The following table presents the band gaps of 7 crystals that contain hafnium, as calculated with revTPSS using VASP. Structural relaxation preceded these calculations and was performed with r2SCAN. The mean atomic mass given in the table is not a result of the calculations. It follows directly from the chemical formula. It should be recognized that such calculations cannot determine whether every crystal listed can actually be prepared. Several are known only from theory.

| crystal | structure | mean atomic mass (u) | band gap (eV) |
|---|---|---|---|
| Sr3ZrHfO7 | I4mm | 53.71 | 3.433 |
| Sr2HfSnO6 | Fm-3m | 56.84 | 4.160 |
| KYHf2O6 | P4/mmm | 58.10 | 3.188 |
| Ba2HfTiO6 | Amm2 | 59.70 | 2.831 |
| Zr2HfN3 | Immm | 67.16 | 0.000 |
| ZrHf2C3 | P2/m | 80.71 | 0.000 |
| HfAg5Sn2 | Pmm2 | 119.41 | 0.000 |

Crystals with a larger band gap generally have a lower mean atomic mass, although the relation is not strict. One deviation concerns Sr2HfSnO6 and Sr3ZrHfO7. The band gap is larger for Sr2HfSnO6, at 4.160 eV against 3.433 eV, but the mean atomic mass of Sr2HfSnO6, 56.84 u, is higher than that of Sr3ZrHfO7, 53.71 u. Among the crystals in the table, 4 contain oxygen. Their mean band gap is 3.403 eV, compared with 0.000 eV for the remainder.